## Crystals that contain potassium and their calculated formation energy and band gap

The formation energy and band gap of the 11 crystals that contain potassium in the following table are calculated values, obtained with RPBE as implemented in SIESTA. The mean atomic mass needs no calculation of the crystal and is obtained from the formula alone.

```
crystal	structure	mean atomic mass (u)	formation energy (eV/atom)	band gap (eV)
KNaTa2S6	P4/mmm	61.63	-0.9557	0.000
KAgMo2C2	P-6m2	60.48	0.4753	0.000
RbKBa6	P-6m2	118.57	0.2223	0.000
KBa3	P6_3/mmc	112.77	0.2079	0.000
KScHf2O6	Amm2	53.70	-3.0263	3.355
K2TaNbO6	R3m	44.80	-2.5287	2.398
K2NbSbO6	Fm-3m	38.89	-1.8656	1.353
KLaHf2O6	Amm2	63.10	-3.1915	3.448
KSbO2	R-3m	48.21	-1.1263	0.272
KBiF4	Cmmm	54.01	-2.6332	3.141
KC8	Fddd	15.02	-0.1269	0.000
```

The formation energy and the band gap tend to move in opposite directions: where the formation energy is higher, the band gap is mostly smaller.